The table lists the band gap and ionisation energy of 11 films that contain germanium, which I calculated with HSE06@PBE in GPAW 26.7.0. All structures come from an earlier relaxation with PBEsol.

```
crystal          crystal structure              film  band gap (eV)  ionisation energy (eV)
Ge3TeSeS(010)                   Cm             7.9 Å           1.25                   5.077
GeO2(100)                 P4_12_12             9.9 Å           5.11                   9.676
SiGe3(10-10)                P6_3mc   6.9 Å, H-capped           1.68                   4.907
GeSnO4(100)                   Cmmm             9.7 Å           2.13                   9.107
Ge5Te3S2(010)                   Cm             4.0 Å           2.00                   5.316
Ge2SnTe2Se(010)                 Cm             8.3 Å           0.97                   4.854
SiGe2Sn(110)                 I-42d   8.2 Å, H-capped           1.70                   4.856
GeC(10-10)                wurtzite  14.0 Å, H-capped           3.43                   4.857
CaLi2GeO4(100)               I-42m             5.1 Å           5.17                   8.266
Ge2N2O(010)                     Cc             5.4 Å           3.91                   7.807
Li4SiGeO6(010)                  Cm            14.2 Å           5.96                   7.351
```

In general, where the ionisation energy is higher, the band gap tends to be larger too. This does not hold for GeSnO4(100) and Li4SiGeO6(010). With 9.107 eV against 7.351 eV, GeSnO4(100) has the higher ionisation energy, yet its band gap is smaller: 2.13 eV against 5.96 eV. Ge2SnTe2Se(010) and GeC(10-10) have nearly the same ionisation energy (4.854 eV and 4.857 eV) but clearly different band gaps (0.97 eV and 3.43 eV). Of all entries, GeO2(100) shows the highest ionisation energy, at 9.676 eV, while the lowest ionisation energy belongs to Ge2SnTe2Se(010), at 4.854 eV.